Calculations with PBE, carried out in GPAW 26.7.0, give the effective electron mass, effective hole mass and band gap of the 8 crystals that contain zinc listed below. Prior to the calculations reported here, each structure was relaxed with PBEsol. The mean atomic mass follows from the chemical formula alone and is not a result of the calculations. Band gaps calculated with PBE are usually smaller than measured ones.

| crystal | structure | electron mass (mₑ) | hole mass (mₑ) | band gap (eV) | mean atomic mass (u) |
|---|---|---|---|---|---|
| ZnCd3HgSe5 | Cm | 0.04 | 0.11 | 0.32 | 100 |
| Mg3Zn2CdSe6 | P31m | 0.13 | 0.34 | 1.59 | 66 |
| HfZnO3 | R3c | 0.40 | 2.71 | 3.66 | 58 |
| ZnGeP2 | I-42d | 0.36 | 0.19 | 1.18 | 50 |
| ZnS | wurtzite | 0.18 | 0.45 | 2.29 | 49 |
| Sc4ZnCdO8 | F-43m | 0.40 | 0.95 | 3.11 | 35 |
| MgZnSi2O6 | R3 | 0.39 | 2.23 | 4.64 | 24 |
| MgZnH3F | Amm2 | 0.41 | 0.66 | 1.68 | 19 |

On the whole, a larger band gap goes with a larger effective hole mass in this table. Against this trend, ZnS has a larger band gap than MgZnH3F (2.29 eV and 1.68 eV), but an effective hole mass that is smaller, 0.45 mₑ as opposed to 0.66 mₑ. The 3 crystals that contain oxygen have a mean effective hole mass of 1.96 mₑ, the others one of 0.35 mₑ. With 2.71 mₑ, HfZnO3 shows the largest effective hole mass of the set, whereas ZnCd3HgSe5, at 0.11 mₑ, shows the smallest effective hole mass.